The table below lists the mean nearest-neighbour distance and density of 7 crystals of three elements, as calculated with SevenNet-0 in SevenNet 0.13.0. The mean atomic mass did not come from the calculations. It was obtained directly from the formula of each crystal.

| crystal | structure | mean atomic mass (u) | mean nearest-neighbour distance (Å) | density (g/cm³) |
|---|---|---|---|---|
| TiNbRu2 | P4/mmm | 86 | 2.69 | 9.24 |
| GaCu6Sb | Pmm2 | 72 | 2.60 | 8.66 |
| YTaO4 | C2/m | 56 | 1.99 | 5.91 |
| NbSbO4 | Cmmm | 46 | 2.06 | 5.55 |
| Si5GeC6 | P3m1 | 24 | 1.90 | 3.66 |
| YSc4N5 | I4/m | 34 | 2.22 | 4.61 |
| CaTiO3 | I4/mcm | 27 | 2.06 | 3.93 |

- The table showed a tendency for the mean nearest-neighbour distance to be larger in crystals where the mean atomic mass was higher.
- This tendency did not hold for YTaO4 and YSc4N5. Although YTaO4 had the higher mean atomic mass (56 u against 34 u), its mean nearest-neighbour distance of 1.99 Å was smaller than the 2.22 Å of YSc4N5.
- The largest mean nearest-neighbour distance in the table was that of TiNbRu2 (2.69 Å), and the smallest was that of Si5GeC6 (1.90 Å).